Calculated density and formation energy of crystals that contain lead

This table records the density and formation energy calculated for 10 crystals that contain lead. VASP 6.6.1 was used with PBEsol throughout.

\begin{tabular}{lrrr}
\hline
crystal & structure & density (g/cm³) & formation energy (eV/atom) \\
\hline
Si6PbC & P1 & 4.3 & 0.2738 \\
Cs4CaPb3Br12 & Im-3m & 4.5 & -1.5767 \\
Zn4PbSe5 & I4/mmm & 7.0 & -0.3474 \\
TaPbSeO3 & Amm2 & 7.2 & -1.6130 \\
KYPb2O6 & I-42m & 7.4 & -1.6401 \\
SnPb3Te4 & P4/mmm & 7.9 & -0.3493 \\
ZnPbTe2 & R-3m & 7.9 & -0.2356 \\
TiRuPb2O6 & P4/mmm & 9.1 & -1.7288 \\
Nb4Co4Sn3Pb & P-43m & 9.4 & -0.2918 \\
AuRhPb4 & I422 & 13.4 & -0.0536 \\
\hline
\end{tabular}

The formation energy and the density appeared unrelated across the table. The highest formation energy in the table, 0.2738 eV/atom, was found for Si6PbC. The lowest, -1.7288 eV/atom, was found for TiRuPb2O6.